**Selected crystals that contain gallium and their calculated densities of states near the Fermi level**

The following table presents the densities of states near the Fermi level of 10 crystals that contain gallium, as calculated with PBE using GPAW 26.7.0. The calculations rest on crystal structures obtained beforehand by relaxation with LDA. Unlike the other quantities, the mean atomic mass is determined by the formula alone and was not calculated.

| crystal | mean atomic mass (u) | DOS within 0.2 eV of the Fermi level (states/eV per atom) |
|---|---|---|
| Ga2SbP (R3m) | 73.05 | 0.03 |
| AlGa3PN3 (P3m1) | 38.64 | 0.05 |
| GaIn3Bi4 (P-43m) | 156.26 | 0.07 |
| AlGa3SbN3 (P3m1) | 49.99 | 0.17 |
| GaP (NiAs type) | 50.35 | 0.34 |
| GaCuSe2 (I4_1/amd) | 72.80 | 0.39 |
| MnGa (P4/mmm) | 62.33 | 0.45 |
| GaGeSbTe4 (I-4m2) | 110.64 | 0.47 |
| Ga4N (P-43m) | 58.58 | 0.50 |
| GaFe2As (P2_1) | 64.08 | 0.99 |

In the present set, the mean atomic mass offers no clear indication of the density of states near the Fermi level. The density of states near the Fermi level ranges from 0.03 states/eV per atom for Ga2SbP to 0.99 states/eV per atom for GaFe2As. A comparison of averages gives a mean density of states near the Fermi level of 0.14 states/eV per atom for the 3 crystals that contain phosphorus, against 0.43 states/eV per atom for all other entries. Computations of this nature leave open whether every one of these crystals can be produced, and a number of them remain theoretical.